The table lists the density and net spin moment per atom of 8 crystals that contain tin, calculated with PBEsol in VASP 6.6.1.

```
crystal,structure,density (g/cm³),net moment per atom (μB)
InCuSnO4,Imma,6.7,0.03
CuSnO3,R32,6.8,0.20
CeAgSn,P6_3mc,8.4,0.33
MnSnPN,P3m1,5.7,0.47
TiCo2SnO6,R3,6.0,0.60
BaEuSn2O6,P4/mmm,7.4,0.68
NdAuSn,P6_3mc,10.5,1.08
EuSnSO2,P4/mmm,6.6,1.36
```

The density is highest for NdAuSn, at 10.5 g/cm³, and lowest for MnSnPN, at 5.7 g/cm³. Sorting the rows by density leaves the net spin moment per atom without any recognisable pattern.